For 17 point defects in crystals that contain carbon, the change in volume per atom and distance to the site's neighbours were calculated with r2SCAN in VASP 6.6.1. The results follow.

```
crystal    crystal structure                      defect  change in volume (%)  mean distance to neighbours (Å)
Hf2SnC              P6_3/mmc                    12.5% Pb                  0.49                            3.210
Nb2AlC              P6_3/mmc  Ga-doped, cell of 32 atoms                 -0.07                            2.981
TiTa3C4                 C2/m                       25% S                 11.58                            2.514
Si4C                   I-4m2                    6.25% Sb                  3.06                            2.491
HfNbWC3                 P3m1                      3.7% N                  0.07                            2.326
ZrTa4C5                 R-3m  Hf-doped, cell of 40 atoms                 -0.24                            2.298
Si5Ge2C3               I-4m2                      10% In                  3.03                            2.237
MoSiC2                 P-4m2  In-doped, cell of 32 atoms                  1.21                            2.224
Nb2CN                   P3m1                    16.7% Ta                 -0.04                            2.211
V2AlC               P6_3/mmc                    12.5% Cl                  2.83                            2.171
NbSiC2                  P3m1  Sb-doped, cell of 36 atoms                  2.23                            2.160
Ti3NbC2                 Imm2                    8.33% Ta                  0.03                            2.145
TaC                   P6_3mc   N-doped, cell of 32 atoms                 -0.39                            2.060
CuCSN                    R3m  Te-doped, cell of 32 atoms                  4.28                            2.023
SiC                   P6_3mc  Rh-doped, cell of 32 atoms                  1.62                            2.008
Mg2C3                   Pnnm                     16.7% O                  1.28                            1.991
Si2Ge2SnC               P3m1   B-doped, cell of 24 atoms                  0.83                            1.967
```

Of all entries, TiTa3C4 with 25% S has the largest change in volume per atom, at 11.58 %. N-doped TaC has the smallest, at -0.39 %. The data give no clear trend of distance to the site's neighbours with change in volume per atom.